## Computed net spin moments per atom for crystals of three elements

The table below holds the net spin moments per atom of 8 crystals of three elements, obtained from rSCAN calculations performed in Quantum ESPRESSO. The crystal structures were relaxed beforehand with PBE. The column of mean atomic mass is derived from the formula alone.

```
crystal	mean atomic mass (u)	net moment per atom (μB)
CrMoB4 (P6/mmm)	31.86	0.00
MnFePt2 (Pmmm)	125.24	2.08
ZrCoH3 (Cmcm)	30.64	0.27
CoRuH3 (Cmcm)	32.61	0.54
Al2Ni9Pd (P4/mmm)	57.39	0.33
MgCo2O3 (Imm2)	31.69	1.00
Cr3PtN (Pm-3m)	73.02	1.48
MnFeNi2 (Pmmm)	57.04	2.06
```

At the extremes of net spin moment per atom lie MnFePt2, with 2.08 μB, and CrMoB4, with 0.00 μB. Crystals with a larger net spin moment per atom tend to have a higher mean atomic mass as well. Compared with Al2Ni9Pd, MgCo2O3 has a larger net spin moment per atom, 1.00 μB against 0.33 μB, and nevertheless a lower mean atomic mass, 31.69 u against 57.39 u. Although MnFePt2 and MnFeNi2 share almost the same net spin moment per atom (2.08 μB, 2.06 μB), their mean atomic masses differ clearly, at 125.24 u and 57.04 u.